The work function and density of states near the Fermi level in the following table were computed in VASP 6.6.1 with r2SCAN+rVV10, for 16 films with (10-10) faces. Before these calculations, the structures had been relaxed with PBE.

```
crystal,crystal structure,film,work function (eV),DOS within 0.2 eV of the Fermi level (states/eV per atom)
Ir(10-10),hcp,7.1 Å,5.51,1.35
NiAs(10-10),NiAs type,6.3 Å,5.17,0.86
NiTe2(10-10),CdI2 type,13.3 Å,4.91,0.49
MoN(10-10),P6_3/mmc,7.4 Å,4.84,0.57
CoPd(10-10),R-3m,5.4 Å,4.63,0.79
Al5Mo(10-10),P6_322,4.3 Å,4.53,0.61
Ti2CN(10-10),R-3m,4.4 Å,4.37,0.72
TiAl3Ni2(10-10),P-3m1,7.2 Å,4.32,0.85
TaNb2N3(10-10),P-62m,4.5 Å,4.25,0.66
RuMoP(10-10),P-62m,21.0 Å,4.12,0.87
Hf(10-10),–,"11 Å, Hf at the surface",3.97,1.29
ZrHf2CN2(10-10),P-3m1,8.4 Å,3.96,0.31
ZrHf3(10-10),–,"11 Å, Zr at the surface",3.78,1.26
Sc(10-10),hcp,11.5 Å,3.71,1.76
TiNbC2(10-10),R-3m,3.6 Å,3.61,0.35
ScHf3(10-10),–,"11 Å, Sc at the surface",3.43,0.94
```

The lowest density of states near the Fermi level belongs to ZrHf2CN2(10-10), at 0.31 states/eV per atom. The highest belongs to Sc(10-10), at 1.76 states/eV per atom. Knowing the density of states near the Fermi level of one of these crystals doesn't tell you much about its work function. If you separate the 3 crystals that contain carbon from the others, the mean density of states near the Fermi level comes to 0.46 states/eV per atom for them and 0.95 states/eV per atom for the rest.